Calculated values of density of states near the Fermi level, surface energy, work function and mean nearest-neighbour distance for 10 films with (100) faces that contain silicon follow. Method: r2SCAN, program: VASP.

```
crystal         crystal structure    film  DOS within 0.2 eV of the Fermi level (states/eV per atom)  surface energy (J/m²)  work function (eV)  mean nearest-neighbour distance (Å)
Pt2SiGe(100)               Pmn2_1   7.3 Å                                                        0.4                    1.4               4.858                                2.402
Sc2AlSi2(100)              P4/mbm  16.4 Å                                                        0.4                    1.5               3.553                                2.550
TiTaSi4(100)                 C2/m  20.4 Å                                                        0.5                    1.6               4.378                                2.515
NiPtSi2(100)               Pmn2_1   5.2 Å                                                        0.4                    1.7               4.761                                2.285
ZrCuSiP(100)               P4/nmm   7.1 Å                                                        0.4                    1.9               4.715                                2.418
TaSiAs(100)                P4/nmm   8.7 Å                                                        0.4                    2.0               4.617                                2.572
NiIrSi2(100)               Pmn2_1   6.9 Å                                                        0.5                    2.2               4.951                                2.285
WMoSi4(100)                  Cmmm   9.0 Å                                                        0.4                    2.4               4.248                                2.529
YRu2Si2(100)               I4/mmm   4.1 Å                                                        0.9                    2.4               4.349                                2.449
HfCoNiSi2(100)             P4/nmm   7.4 Å                                                        0.7                    2.6               4.636                                2.310
```

As a rule, the entries with larger work functions show smaller mean nearest-neighbour distances. TaSiAs(100) and WMoSi4(100) go against this: TaSiAs(100) has the larger work function (4.617 eV against 4.248 eV), yet its mean nearest-neighbour distance is larger, 2.572 Å against 2.529 Å.